# Results for crystals of space group Cm that contain sulfur: band gaps

This table contains calculated values of band gaps for 9 crystals of space group Cm that contain sulfur. The calculations used PBE and were carried out in VASP. Atomic positions and cell parameters were taken from a preceding PBEsol relaxation. Unlike the other quantities, the mean atomic mass requires no calculation of the crystal. It is fixed by the formula.

```json
[
  {"crystal": "Co3Ni3Sn4S4", "band gap (eV)": 0.000, "mean atomic mass (u)": 68.28},
  {"crystal": "Hg5Se2S3", "band gap (eV)": 0.000, "mean atomic mass (u)": 125.71},
  {"crystal": "Co3Ni3Sn4TeS3", "band gap (eV)": 0.000, "mean atomic mass (u)": 75.11},
  {"crystal": "Ag2P2Te3S3", "band gap (eV)": 0.205, "mean atomic mass (u)": 75.67},
  {"crystal": "Mn2TeS", "band gap (eV)": 0.239, "mean atomic mass (u)": 67.38},
  {"crystal": "Ge5Te4S", "band gap (eV)": 0.458, "mean atomic mass (u)": 90.56},
  {"crystal": "Al2GaInS6", "band gap (eV)": 1.589, "mean atomic mass (u)": 43.09},
  {"crystal": "Zn5Se2S3", "band gap (eV)": 1.749, "mean atomic mass (u)": 58.10},
  {"crystal": "Mg5Se2S3", "band gap (eV)": 2.870, "mean atomic mass (u)": 37.56}
]
```

In general, where the band gap is larger, the mean atomic mass is lower. Ge5Te4S and Co3Ni3Sn4S4 deviate from this tendency. Ge5Te4S has the larger band gap of the two (0.458 eV against 0.000 eV), yet its mean atomic mass is higher than that of Co3Ni3Sn4S4 (90.56 u against 68.28 u). Splitting the table into the 3 crystals that contain selenium and the remainder gives mean band gaps of 1.540 eV and 0.415 eV, respectively.